For each of 6 films with (001) faces, the table lists the surface energy relative to the bulk and H2, electron affinity and minimum direct gap. These are computed values, obtained with PBE as implemented in VASP.

| crystal | crystal structure | film | surface energy against bulk and H2 (J/m²) | electron affinity (eV) | minimum direct gap (eV) |
|---|---|---|---|---|---|
| Si(001) | diamond | 4.1 Å, H-capped | 0.463 | 3.4 | 2.548 |
| SiGe(001) | Pnma | 6.8 Å, H-capped | 0.196 | 3.6 | 0.957 |
| Si2Ge(001) | C2/c | 9.7 Å, H-capped | 0.146 | 3.7 | 0.909 |
| Ge(001) | P4_32_12 | 9.0 Å, H-capped | 0.449 | 3.8 | 1.336 |
| Sn(001) | diamond | 5.0 Å, H-capped | 0.625 | 3.9 | 1.585 |
| SiGe2(001) | Cmcm | 9.9 Å, H-capped | 0.214 | 3.9 | 0.496 |

The minimum direct gap ranges from 0.496 eV for SiGe2(001) to 2.548 eV for Si(001). On the whole, a larger minimum direct gap goes together with a higher surface energy relative to the bulk and H2 in this table. One exception is Si(001). Its minimum direct gap is larger than that of Sn(001) (2.548 eV against 1.585 eV), and still its surface energy relative to the bulk and H2, at 0.463 J/m², is lower than that of Sn(001), at 0.625 J/m².